### Calculated maximum atomic spin moment and change in volume per atom of point defects in crystals that contain nitrogen

Below are 14 point defects in crystals that contain nitrogen. Their maximum atomic spin moment and change in volume per atom come from calculations with PBE in the unnamed plane-wave code.

| crystal | crystal structure | defect | max. spin moment of an atom (μB) | change in volume (%) |
|---|---|---|---|---|
| ScGa2N3 | P6_3mc | 25% Cd | 0.650 | 5.9 |
| Ca2Mg4AsN3 | Cm | La-doped, cell of 30 atoms | 0.049 | 4.9 |
| Mn3SnN | R-3m | P-doped, cell of 30 atoms | 2.354 | 4.8 |
| AlN | zinc blende | Cd-doped, cell of 54 atoms | 0.123 | 1.7 |
| Ti3Cr2N5 | R-3m | 20% C | 2.181 | 1.4 |
| Si5GeN8 | Pm | C-doped, cell of 28 atoms | 0.378 | 1.3 |
| Sn3N4 | P6_3/m | C-doped, cell of 28 atoms | 0.495 | 1.2 |
| Sr6AlGaN6 | P-6 | C-doped, cell of 28 atoms | 0.417 | 1.0 |
| Y2ScAlN4 | R-3m | C-doped, cell of 32 atoms | 0.358 | 0.9 |
| CrMo7N8 | Cm | O-doped, cell of 32 atoms | 0.611 | 0.5 |
| ZrHfCrN3 | P3m1 | V-doped, cell of 36 atoms | 2.001 | 0.4 |
| ScAlIn2N4 | P-42m | 6.25% Cd | 0.114 | 0.1 |
| YGa2N3 | P3m1 | Mn-doped, cell of 24 atoms | 3.007 | −0.1 |
| Zr3Hf3N4O6 | Cm | 16.7% V | 0.795 | −1.7 |

- In the table, the maximum atomic spin moment ranges from 0.049 μB for La-doped Ca2Mg4AsN3 to 3.007 μB for Mn-doped YGa2N3. So Mn-doped YGa2N3 has the largest maximum atomic spin moment and La-doped Ca2Mg4AsN3 the smallest maximum atomic spin moment.
- The change in volume per atom does not tell us much about the maximum atomic spin moment in this table. There is no clear pattern.
- The mean maximum atomic spin moment is 0.253 μB for the 4 crystals that contain aluminium. It is 1.252 μB for the other crystals.